Table of crystals that contain arsenic with volume per atom and formation energy

Here are 14 crystals that contain arsenic with their volume per atom and formation energy. These values come from PBE calculations run in VASP 6.6.1.

```
crystal,structure,volume per atom (Å³),formation energy (eV/atom)
TaAsO4,Pnna,13.8,-2.13
Cs3SbAsCl9,P3m1,34.3,-1.41
Dy3Ni2As2P2,C2/c,19.4,-1.08
PrNi2As2,P4/nmm,17.0,-0.83
LaAsTe3,P2_1/m,31.2,-0.73
K4AsI,I4/mmm,45.7,-0.62
K6NaCrAs4,Pmn2_1,32.0,-0.33
AlGaIn2As2P2,Cm,25.0,-0.32
CdHgAsBr,R3m,33.2,-0.26
GaIn5As6,Pm,28.6,-0.25
Mn6Ni16As7,Fm-3m,12.5,-0.21
InTlAs2,P-4m2,30.9,-0.06
FeTc2As,I-4,14.0,-0.04
GaIn5As2N4,Cm,18.9,0.05
```

There is no clear trend linking formation energy and volume per atom among the entries here. The mean formation energy is −0.14 eV/atom for the 4 crystals that contain indium and −0.76 eV/atom for all the others.